Below are calculated density of states near the Fermi level and density for 7 crystals of two elements. The method throughout is RPBE, and the code is SIESTA.

| crystal | structure | DOS within 0.2 eV of the Fermi level (states/eV per atom) | density (g/cm³) |
|---|---|---|---|
| SrCd | CsCl type | 0.67 | 5.0 |
| CaSi | Cmcm | 0.44 | 2.3 |
| Al3W | I4/mmm | 0.68 | 7.2 |
| MgB2 | P6/mmm | 0.24 | 2.6 |
| CoW | Pmma | 0.91 | 15.1 |
| Al2Ni | I4/mmm | 0.27 | 4.6 |
| Ti2O | CdI2 type | 0.36 | 4.9 |

Where the density is higher, the density of states near the Fermi level is usually higher too. An exception to watch for is Al2Ni. Its density of 4.6 g/cm³ is above the 2.3 g/cm³ of CaSi, and still its density of states near the Fermi level (0.27 states/eV per atom) is lower than that of CaSi (0.44 states/eV per atom). Of all the entries, CoW has the highest density of states near the Fermi level, at 0.91 states/eV per atom, and MgB2 has the lowest, at 0.24 states/eV per atom.

RPBE usually gives volumes slightly larger than measured, and so densities slightly too low.